**Table of densities of states near the Fermi level for crystals that contain tellurium**

The table lists densities of states near the Fermi level for 8 crystals that contain tellurium, calculated with HSE06+D3(BJ) in VASP 6.6.1. The crystal structures were relaxed beforehand with r2SCAN+D3(BJ). The mean atomic mass follows directly from the formula of each crystal and is not a result of the calculations.

| crystal | structure | mean atomic mass (u) | DOS within 0.2 eV of the Fermi level (states/eV per atom) |
|---|---|---|---|
| GaTe | zinc blende | 98.7 | 0.7 |
| NbPt2Te3Se3 | P3m1 | 122.5 | 0.3 |
| NbTe2 | C2/m | 116.0 | 0.3 |
| TiTe2 | CdI2 type | 101.0 | 0.3 |
| TiTeSe | P2_1/m | 84.8 | 0.2 |
| HfTe2 | R-3m | 144.6 | 0.1 |
| NbRhTe2Se2 | Pm | 101.5 | 0.1 |
| ZrTeSe2 | Pm | 94.2 | 0.0 |

No clear relation between density of states near the Fermi level and mean atomic mass is seen in this table.